The following table summarises the isotopically pure lattice thermal conductivity at 300 K and density of 19 crystals that contain silicon, each calculated with r2SCAN as implemented in VASP.

```
crystal                lattice thermal conductivity at 300 K, single isotopes (W/(m K))  density (g/cm³)
NbRhSi (half-Heusler)                                                                44             7.33
Si3SnO8 (C2/m)                                                                       20             5.22
Si3GeO8 (C2/m)                                                                       48             4.83
SiO2 (rutile)                                                                        90             4.27
Mg3ZnSi2O8 (R-3m)                                                                    16             4.06
InSiP (R3m)                                                                          39             4.06
SiGe (P-6m2)                                                                        101             3.92
SiGe (zinc blende)                                                                  206             3.91
Si7SnC8 (F-43m)                                                                     189             3.89
Si4GeC3 (P-43m)                                                                      78             3.63
GaSiP (R3m)                                                                          60             3.53
Si2Ge (I4_1/amd)                                                                     84             3.41
Si7Sn (R3)                                                                           15             3.32
Si7Ge (R3)                                                                           23             3.03
Si7Sn (I-42m)                                                                        46             3.02
Si7Sn (R3m)                                                                          55             3.01
Si7Ge (Amm2)                                                                         82             2.74
SiO2 (P3_221)                                                                         7             2.63
AlSiP (R3m)                                                                          88             2.33
```

No clear trend links the density to the isotopically pure lattice thermal conductivity at 300 K in this table. Consider AlSiP 88 W/(m K), GaSiP 60 W/(m K), InSiP 39 W/(m K). Here one element is exchanged for the one below it in the same group, and each exchange lowers the isotopically pure lattice thermal conductivity at 300 K. The highest isotopically pure lattice thermal conductivity at 300 K in the table belongs to SiGe (zinc blende), with 206 W/(m K), and the lowest isotopically pure lattice thermal conductivity at 300 K to SiO2 (P3_221), with 7 W/(m K).